### The ionisation energy, surface energy, mean nearest-neighbour distance and minimum direct gap of films that contain niobium

The table covers 7 films that contain niobium. For each one it lists the ionisation energy, surface energy, mean nearest-neighbour distance and minimum direct gap, as calculated in the unnamed plane-wave code with PBEsol.

```
crystal,crystal structure,film,ionisation energy (eV),surface energy (J/m²),mean nearest-neighbour distance (Å),minimum direct gap (eV)
NbGaO4(010),Cmmm,6.7 Å,7.27,0.227,1.9235,2.9
LiNbO3(0001),R-3,18.9 Å,6.75,0.281,1.9254,4.0
TaNbO5(010),P2_1/m,5.7 Å,6.20,0.713,1.8638,2.6
NbAlO4(100),P2_1,4.9 Å,7.60,1.073,1.8382,3.1
Ba2YNbO6(110),Fm-3m,6.0 Å,5.03,1.229,2.1013,2.5
MgNb2S4(100),Pnnm,5.7 Å,4.21,1.286,2.4312,0.5
YNbO4(010),C2/c,16.4 Å,7.11,1.300,1.9344,3.3
```

In most cases, going to a crystal with a higher ionisation energy brings a smaller mean nearest-neighbour distance. YNbO4(010) and TaNbO5(010) run against this: YNbO4(010) has the higher ionisation energy (7.11 eV against 6.20 eV), yet its mean nearest-neighbour distance is larger (1.9344 Å against 1.8638 Å). The mean nearest-neighbour distance runs from 1.8382 Å for NbAlO4(100) up to 2.4312 Å for MgNb2S4(100).